Density, volume per atom and minimum direct gap of crystals that contain calcium

This table gives 8 crystals that contain calcium with their density, volume per atom and minimum direct gap, calculated in SIESTA 5.4.2 with PBE+SOC.

| crystal | density (g/cm³) | volume per atom (Å³) | minimum direct gap (eV) |
|---|---|---|---|
| CsCaF3 (cubic perovskite) | 4.068 | 18.77 | 7.02 |
| CaS (rock salt) | 2.562 | 23.37 | 3.18 |
| CaSe (rock salt) | 3.721 | 26.56 | 3.09 |
| CaTe (rock salt) | 4.233 | 32.89 | 2.63 |
| CaZnAsI (Pmm2) | 3.539 | 36.05 | 1.51 |
| CaMgAsI (Pmm2) | 2.928 | 37.74 | 1.37 |
| CaCdAsI (Pmm2) | 3.718 | 39.57 | 1.41 |
| CaHgAsI (Pmm2) | 4.593 | 39.99 | 1.59 |

Of all entries, CaHgAsI has the largest volume per atom, 39.99 Å³, and CsCaF3 the smallest volume per atom, 18.77 Å³. A larger volume per atom generally goes with a smaller minimum direct gap here, though not in every case. CaHgAsI and CaMgAsI go against this: CaHgAsI has the larger volume per atom (39.99 Å³ against 37.74 Å³) but the larger minimum direct gap (1.59 eV against 1.37 eV). Volume per atom increases steadily down the group (CaZnAsI 36.05 Å³, CaCdAsI 39.57 Å³, CaHgAsI 39.99 Å³). The 4 crystals that contain iodine have a mean volume per atom of 38.34 Å³, the rest 25.40 Å³.